The following table contains calculated values: the change in volume per atom, substitution energy and distance to the site's neighbours of 8 gallium-doped crystals, obtained with PBEsol in the unnamed code.

| crystal | crystal structure | defect | change in volume (%) | substitution energy (eV) | mean distance to neighbours (Å) |
|---|---|---|---|---|---|
| Y2C3N6 | C2/m | Ga-doped, cell of 33 atoms | 2.1 | 3.4 | 1.73 |
| ZnS | P6_3mc | Ga-doped, cell of 32 atoms | 1.4 | 1.6 | 2.42 |
| Zn5Se2S3 | I-4m2 | Ga-doped, cell of 50 atoms | 1.0 | 1.5 | 2.43 |
| Mg3Zn3SeS5 | P3m1 | Ga-doped, cell of 48 atoms | 0.9 | 1.3 | 2.44 |
| SiGe2Pb | P-4m2 | Ga-doped, cell of 32 atoms | 0.5 | -0.3 | 2.49 |
| Nb5Si3 | P6_3/mcm | Ga-doped, cell of 32 atoms | 0.5 | 0.9 | 2.81 |
| FeCoPt2 | P4/mmm | Ga-doped, cell of 32 atoms | 0.3 | -0.8 | 2.69 |
| AgSn2 | fluorite | Ga-doped, cell of 24 atoms | -1.4 | 0.2 | 2.81 |

In general, a larger distance to the site's neighbours goes together with a smaller change in volume per atom. An exception is Ga-doped Nb5Si3. Its distance to the site's neighbours of 2.81 Å exceeds the 2.69 Å of Ga-doped FeCoPt2, but its change in volume per atom, 0.5 %, is larger than that of Ga-doped FeCoPt2, 0.3 %. The change in volume per atom is largest for Ga-doped Y2C3N6, at 2.1 %, and smallest for Ga-doped AgSn2, at -1.4 %. Here the defects are neutral, and the energies are for atoms exchanged with the pure elements.